## Crystals of space group P6_3mc: calculated maximum zone-centre phonon frequency without LO shift, elastic constant C13 and elastic constant C12

For 15 crystals of space group P6_3mc, the table reports maximum zone-centre phonon frequency without LO shift, elastic constant C13 and elastic constant C12 as obtained from calculations with PBEsol. These calculations were carried out in VASP 6.6.1. Unlike the other columns, the mean atomic mass comes from the formula alone.

```
crystal	mean atomic mass (u)	max. phonon at Γ, no LO shift (cm⁻¹)	C13 (GPa)	C12 (GPa)
Si2GeC3	27.5	916.1	55.48	108.22
TiSi2C3	23.3	853.4	92.28	115.82
VAlC2	25.5	839.5	113.54	173.08
NbAlC2	36.0	781.1	118.89	168.77
SiSn	73.4	346.8	28.04	38.87
ZnS	48.7	337.9	47.25	60.31
CdS	72.2	296.8	44.87	53.18
HgS	116.3	284.4	43.87	53.06
NaCdP	55.5	278.1	5.89	42.98
MgHgTe2	120.0	261.8	26.27	33.75
CaAuAs	104.0	223.5	28.41	87.95
MgAuAs	98.7	216.7	54.64	112.42
Zn2CdTe3	104.3	196.9	28.03	35.20
KSnSb	93.2	175.0	14.43	15.61
KSnBi	122.3	152.2	12.89	16.35
```

At 173.08 GPa, the elastic constant C12 of VAlC2 is the highest in the set. At 15.61 GPa, that of KSnSb is the lowest. In most cases, a higher elastic constant C13 goes with a higher elastic constant C12. MgHgTe2 runs against this tendency when compared with NaCdP. Its elastic constant C13 is higher, with 26.27 GPa as opposed to 5.89 GPa. Its elastic constant C12, however, is lower, with 33.75 GPa as opposed to 42.98 GPa. Crystals that contain carbon number 4 in this table. Their mean elastic constant C12 is 141.47 GPa, compared with 49.97 GPa for the others.